# Table of formation energy, mean nearest-neighbour distance, density and minimum direct gap for crystals that contain silicon

All values in the table were calculated with r2SCAN in VASP and give the formation energy, mean nearest-neighbour distance, density and minimum direct gap of 10 crystals that contain silicon.

```
crystal        structure  formation energy (eV/atom)  mean nearest-neighbour distance (Å)  density (g/cm³)  minimum direct gap (eV)
Ca2Si       antifluorite                       -0.54                               3.1038            1.952                     0.78
Ca2SiO4           P6_3mc                       -3.12                               1.7739            2.958                     3.87
SiC3                 R3m                        0.39                               1.6458            3.284                     3.54
Mg4TiSiO8           P3m1                       -3.07                               1.8166            3.299                     5.13
HfSi2O6             C222                       -3.21                               1.6495            3.631                     5.77
InSiP                R3m                       -0.18                               2.4224            4.061                     1.15
Si4SnC5             Imm2                       -0.09                               1.9041            4.275                     1.33
Si3Ge2PbN8            Pm                       -0.46                               1.7815            5.373                     1.87
SiSb12O20            I23                       -1.55                               1.9428            6.179                     3.09
Cu2HgSiTe4        Pmn2_1                       -0.15                               2.5857            6.416                     0.41
```

In general, the mean nearest-neighbour distance is smaller for crystals whose minimum direct gap is larger. Compared with SiC3, Mg4TiSiO8 has the larger minimum direct gap (5.13 eV against 3.54 eV), yet its mean nearest-neighbour distance is larger, at 1.8166 Å against 1.6458 Å. Among these crystals, Ca2Si has the largest mean nearest-neighbour distance, at 3.1038 Å, and SiC3 the smallest mean nearest-neighbour distance, at 1.6458 Å.